All values in the table below are results of calculations with PBEsol in VASP. They give the elastic constant C44, elastic constant C11 and mean nearest-neighbour distance of 13 crystals of space group F-43m.

```
crystal	C44 (GPa)	C11 (GPa)	mean nearest-neighbour distance (Å)
NbCo4Mo	133.9	416.65	2.46
Be5Au	118.7	327.67	2.27
LiTiAlPd	112.6	184.14	2.64
TiAlWMo	100.6	221.45	2.71
TiAlRuW	93.1	260.32	2.68
MgSc4ZnO8	91.1	233.23	2.04
Mg4SiPbO8	81.5	216.58	1.90
LiMgPtSn	76.3	125.49	2.78
TaAlCuPt	74.2	219.79	2.68
InCuAgPd	66.2	134.69	2.73
LuYCuOs	59.3	171.56	2.90
InCu4Ag	52.9	171.97	2.59
CsNaGeF6	15.3	40.10	2.02
```

The elastic constant C44 and the elastic constant C11 tend to rise together across the table. The tendency does not hold for LiTiAlPd and MgSc4ZnO8. With an elastic constant C44 of 112.6 GPa, LiTiAlPd exceeds MgSc4ZnO8 (91.1 GPa), but the elastic constant C11 of LiTiAlPd, 184.14 GPa, is lower than that of MgSc4ZnO8, 233.23 GPa.

With respect to the elastic constant C44, the extremes are NbCo4Mo at 133.9 GPa and CsNaGeF6 at 15.3 GPa. A mean elastic constant C44 of 63.1 GPa is found for the 4 crystals that contain copper, and one of 91.5 GPa for the rest.